I ran SevenNet-0 calculations in SevenNet for 11 platinum-doped crystals, and the table gives the change in volume per atom and substitution energy that came out of them.

| crystal | crystal structure | defect | change in volume (%) | substitution energy (eV) |
|---|---|---|---|---|
| FeNi3 | I4/mmm | Pt-doped, cell of 32 atoms | 1.27 | 0.407 |
| Ru | hcp | Pt-doped, cell of 36 atoms | 0.68 | 0.049 |
| In3Pd2 | P-3m1 | Pt-doped, cell of 30 atoms | 0.03 | -0.005 |
| Pd | fcc | Pt-doped, cell of 27 atoms | 0.01 | -0.070 |
| NiRu | R-3m | Pt-doped, cell of 32 atoms | 1.08 | -0.167 |
| Ir5Sn7 | I4mm | Pt-doped, cell of 36 atoms | 0.24 | -0.502 |
| MgCuAs | P4/nmm | Pt-doped, cell of 24 atoms | 1.13 | -0.533 |
| MgRuSn4 | I4/mcm | Pt-doped, cell of 24 atoms | 1.31 | -0.716 |
| Al6CuAg | P4/mmm | Pt-doped, cell of 32 atoms | 0.30 | -1.592 |
| Hf2Cu | I4/mmm | Pt-doped, −0.8% biaxial strain in the (001) plane, cell of 27 atoms | 0.55 | -1.714 |
| MgNi | CsCl type | Pt-doped, cell of 32 atoms | 1.12 | -1.755 |

There is no clear tendency linking the changes in volume per atom and the substitution energies of these crystals. The substitution energy ranges from -1.755 eV for Pt-doped MgNi to 0.407 eV for Pt-doped FeNi3.